## A table of volume per atom, density and formation energy for crystals that contain tantalum

We calculated the volume per atom, density and formation energy of 14 crystals that contain tantalum with PBEsol, using the unnamed plane-wave code, and collect the results here. Unlike the other columns, the mean atomic mass is taken from the formula rather than calculated.

```
crystal,structure,volume per atom (Å³),density (g/cm³),formation energy (eV/atom),mean atomic mass (u)
Ta4NbMo,C2/m,17.214,14.7,-0.06,152.1
TaNb4Mo5,P4/mmm,16.299,10.5,-0.14,103.2
Ta4Al3Ru,Im-3m,16.027,11.7,0.03,113.2
TaWGe4,P4/mmm,15.359,11.8,-0.16,109.2
Ta2CuIr,I4/mmm,15.072,17.0,-0.21,154.4
TiTaMoP3,P3m1,14.795,7.8,-0.98,69.6
TaIrSi,Pnma,14.542,15.3,-0.86,133.8
Ta3NbO10,Cm,13.765,6.9,-2.83,56.8
TaNb3O10,Cm,13.748,5.3,-2.73,44.3
Ta6Fe7,R-3m,13.515,14.0,-0.25,113.6
Ta2AlRuPb4O12,I4/mmm,12.428,10.1,-1.96,75.5
Hf2TaNb2C5,R3m,11.442,11.4,-0.82,78.4
TaRuO4,Pmn2_1,11.140,8.6,-1.99,57.7
Ta4NbN5,P-6m2,10.635,13.8,-1.33,88.7
```

The volume per atom and the formation energy tend to move in the same direction here, so crystals with a larger volume per atom generally have a higher formation energy. The trend does not hold for Ta3NbO10 and Hf2TaNb2C5. With 13.765 Å³ against 11.442 Å³, Ta3NbO10 has the larger volume per atom, and still its formation energy, at −2.83 eV/atom, is lower than that of Hf2TaNb2C5, at −0.82 eV/atom. For TaNb3O10 and Ta6Fe7, the volume per atom hardly differs (13.748 Å³ against 13.515 Å³), whereas the formation energy does (−2.73 eV/atom against −0.25 eV/atom). The 3 crystals that contain molybdenum have a mean volume per atom of 16.103 Å³, and the others one of 13.425 Å³. The volume per atom is largest for Ta4NbMo, with 17.214 Å³, and smallest for Ta4NbN5, with 10.635 Å³.